Films that contain oxygen and their calculated ionisation energy and mean nearest-neighbour distance

Calculations with PBEsol in VASP 6.6.1 have given us the ionisation energy and mean nearest-neighbour distance of 17 films that contain oxygen, which are set out in the table below.

| crystal | crystal structure | film | ionisation energy (eV) | mean nearest-neighbour distance (Å) |
|---|---|---|---|---|
| SiGeO4(110) | I4_1md | 6.5 Å | 8.51 | 1.766 |
| Al2O3(11-20) | R-3 | 9.6 Å | 7.34 | 1.816 |
| GeO2(001) | – | 7 Å, Ge at the surface | 7.03 | 1.833 |
| GeSnO4(001) | I4_1/a | 8.0 Å | 7.87 | 1.839 |
| AlGaO3(11-20) | R-3 | 9.8 Å | 7.09 | 1.853 |
| MgGeO3(100) | – | 11 Å, O at the surface | 6.61 | 1.866 |
| AlAgO2(010) | Pna2_1 | 10.3 Å | 6.01 | 1.875 |
| TeO2(010) | P2_12_12_1 | 9.9 Å | 5.61 | 1.890 |
| CoAgO2(11-20) | R-3m | 5.7 Å | 4.50 | 1.891 |
| HfTiO4(100) | C2/m | 5.0 Å | 5.99 | 1.941 |
| Zr3Hf2O10(001) | – | 8 Å, Hf at the surface | 5.35 | 1.992 |
| GaIn3O6(0001) | – | 10 Å, Ga at the surface | 7.10 | 2.012 |
| LaGaO3(001) | Pnma | 8.3 Å | 6.03 | 2.023 |
| Hf5S2O8(100) | – | 12 Å, S at the surface | 6.49 | 2.088 |
| SrMg4PbC2O2(11-20) | – | 8 Å, Pb at the surface | 3.93 | 2.114 |
| HfSO(001) | P2_13 | 11.3 Å | 5.06 | 2.156 |
| NaLaO2(001) | I4_1/amd | 5.7 Å | 3.31 | 2.344 |

Among these crystals, SiGeO4(110) has the highest ionisation energy, at 8.51 eV, while NaLaO2(001) has the lowest, at 3.31 eV. Looking across the table, the ionisation energy and the mean nearest-neighbour distance mostly move in opposite directions, so that a higher ionisation energy usually comes with a smaller mean nearest-neighbour distance.

Against this trend, GaIn3O6(0001) combines a higher ionisation energy than AlAgO2(010) (7.10 eV versus 6.01 eV) with a mean nearest-neighbour distance that is larger (2.012 Å versus 1.875 Å). The mean ionisation energy of the 4 crystals that contain germanium is 7.50 eV. The crystals that remain have a mean ionisation energy of 5.68 eV.